### Computed Poisson's ratio and lattice parameter a of crystals with the hcp structure

The table lists the Poisson's ratio and lattice parameter a of 10 crystals with the hcp structure, calculated at the PBE level with SIESTA 5.4.2.

\begin{tabular}{lrr}
\hline
crystal & Poisson's ratio & a (Å) \\
\hline
Mg & 0.256 & 3.193 \\
Ru & 0.245 & 2.724 \\
Ti & 0.344 & 2.944 \\
Na & 0.296 & 3.715 \\
Be & 0.074 & 2.252 \\
Li & 0.294 & 3.045 \\
Al & 0.368 & 2.833 \\
Cd & 0.440 & 3.036 \\
Au & 0.402 & 2.951 \\
Ir & 0.324 & 2.749 \\
\hline
\end{tabular}

A comparison of the lattice parameter a with the Poisson's ratio yields no discernible pattern across this set. The largest lattice parameter a in the table, 3.715 Å, belongs to Na, and the smallest, 2.252 Å, to Be.